Here I collect 12 crystals that contain gallium together with their density of states near the Fermi level and formation energy. All values come from my own r2SCAN calculations in the unnamed code.

| crystal | DOS within 0.2 eV of the Fermi level (states/eV per atom) | formation energy (eV/atom) |
|---|---|---|
| Ga3W2 (P4/m) | 0.46 | 0.2640 |
| GaIn (CsCl type) | 0.40 | 0.1224 |
| GaInSb2 (C222) | 0.37 | 0.0217 |
| Zn3Ga2Ag3 (Pmm2) | 0.21 | 0.0207 |
| Ga2InBAs4 (P3m1) | 0.03 | -0.1254 |
| Ga3Pt (Pm-3n) | 0.37 | -0.2444 |
| ZnGaCuIr (I-4m2) | 0.29 | -0.2640 |
| Li3Ga2 (R-3m) | 0.18 | -0.3559 |
| AlGaCo2 (P4/mmm) | 0.49 | -0.3627 |
| Pr3GaC (Pm-3m) | 3.02 | -0.4415 |
| Al4GaCo5 (P4/mmm) | 0.44 | -0.4722 |
| Ga2CO (R3m) | 0.11 | -0.5770 |

I can make out no clear relation between formation energy and density of states near the Fermi level in this table.